## Films that contain yttrium and their electron affinity and band gap

Each row is one of 7 films that contain yttrium, and the columns give its electron affinity and band gap as calculated with PBEsol using SIESTA. The crystal structures were relaxed beforehand with another method, r2SCAN.

```
crystal          crystal structure    film  electron affinity (eV)  band gap (eV)
YSc5N6(010)                   Cmmm   6.8 Å                    3.40            0.2
YSc4N5(100)                   C2/m  18.6 Å                    3.33            0.3
YSc2AlInN5(010)               Imm2   6.9 Å                    2.90            0.8
YWN3(001)                     C2/c   8.7 Å                    3.79            1.6
LaLuY2O6(010)                   Cm   5.5 Å                    0.96            2.8
Y2HfO5(001)                   Cmcm   5.4 Å                    0.93            2.9
YOF(100)                    P4/nmm   9.5 Å                    0.53            4.2
```

Start with the extremes: the band gap is largest for YOF(100), at 4.2 eV, and smallest for YSc5N6(010), at 0.2 eV. Crystals with a larger band gap mostly have a smaller electron affinity. Not every pair follows this. For YWN3(001) and YSc4N5(100) the band gap is 1.6 eV and 0.3 eV, and the electron affinity is 3.79 eV and 3.33 eV, so YWN3(001) has the larger band gap but the larger electron affinity. Averaged over the 3 crystals that contain oxygen, the band gap is 3.3 eV. The remaining crystals average 0.7 eV.